Bulk modulus and Young's modulus in a set of crystals that contain cobalt

The 12 crystals that contain cobalt in the table below are compared by their bulk modulus and Young's modulus, which were computed with MACE at the MACE-MPA-0 level.

| crystal | bulk modulus (GPa) | Young's modulus (GPa) |
|---|---|---|
| MnFeCo6Ni6Pt2 (I-42m) | 195.82 | 260.90 |
| CoNiSn2 (Pnnm) | 115.29 | 111.89 |
| AlInFe2Co4 (R-3m) | 190.09 | 213.78 |
| Co3Pd2MoSi3 (Amm2) | 207.03 | 212.62 |
| Hf2Co3Si3Ge (Amm2) | 163.08 | 150.08 |
| TiCoCu2 (Pmmm) | 132.87 | 97.28 |
| CoNiPdSi6 (Imm2) | 155.83 | 90.25 |
| ZnCo3Au3Pd (P4mm) | 153.48 | 150.92 |
| FeCoNi2B2 (Fmm2) | 243.18 | 300.09 |
| YCoNi4 (Cmmm) | 144.30 | 180.18 |
| Al3Co2Ir (P-3m1) | 205.14 | 272.74 |
| ZrTiV2Co4Si4 (Pm) | 189.63 | 222.82 |

Of all the crystals in the table, FeCoNi2B2 has the highest Young's modulus at 300.09 GPa, while CoNiPdSi6 has the lowest Young's modulus at 90.25 GPa. In most cases, the crystals with a higher bulk modulus are also the ones whose Young's modulus is higher, so the two properties tend to rise together. When Co3Pd2MoSi3 and MnFeCo6Ni6Pt2 are compared, the tendency is reversed: Co3Pd2MoSi3 has the higher bulk modulus, 207.03 GPa against 195.82 GPa, yet its Young's modulus is lower, 212.62 GPa against 260.90 GPa. Likewise, when Hf2Co3Si3Ge is compared with YCoNi4, the bulk modulus is higher for Hf2Co3Si3Ge (163.08 GPa rather than 144.30 GPa), and yet its Young's modulus is lower (150.08 GPa rather than 180.18 GPa). The 3 crystals that contain iron have a mean Young's modulus of 258.26 GPa, compared with 165.42 GPa for the rest. It should be kept in mind that calculations of this kind do not show whether all of these crystals can actually be made, and some of them exist only on paper.